Values of lattice parameter a and density for 9 crystals of the CsCl type are given below. They were computed with VASP 6.6.1 using PBE+D3(BJ). Unlike the other columns, mean atomic mass does not come from the calculations but from the formula.

<table>
<tr><th>crystal</th><th>a (Å)</th><th>density (g/cm³)</th><th>mean atomic mass (u)</th></tr>
<tr><td>RbBr</td><td>4.1099</td><td>4.0</td><td>82.7</td></tr>
<tr><td>PbTe</td><td>3.9351</td><td>9.1</td><td>167.4</td></tr>
<tr><td>KCl</td><td>3.7594</td><td>2.3</td><td>37.3</td></tr>
<tr><td>PbSe</td><td>3.7229</td><td>9.2</td><td>143.1</td></tr>
<tr><td>PbS</td><td>3.5962</td><td>8.5</td><td>119.6</td></tr>
<tr><td>ScAg</td><td>3.3844</td><td>6.5</td><td>76.4</td></tr>
<tr><td>ScPt</td><td>3.2635</td><td>11.5</td><td>120.0</td></tr>
<tr><td>MgAu</td><td>3.2451</td><td>10.8</td><td>110.6</td></tr>
<tr><td>ZnAu</td><td>3.1411</td><td>14.1</td><td>131.2</td></tr>
</table>

The data show a general tendency for lattice parameter a to fall as density rises. PbTe and ScAg do not follow this tendency. The density of PbTe is higher (9.1 g/cm³ vs. 6.5 g/cm³), yet its lattice parameter a is larger than that of ScAg (3.9351 Å vs. 3.3844 Å). Lattice parameter a increases at every step down the group in the series PbS 3.5962 Å, PbSe 3.7229 Å, PbTe 3.9351 Å.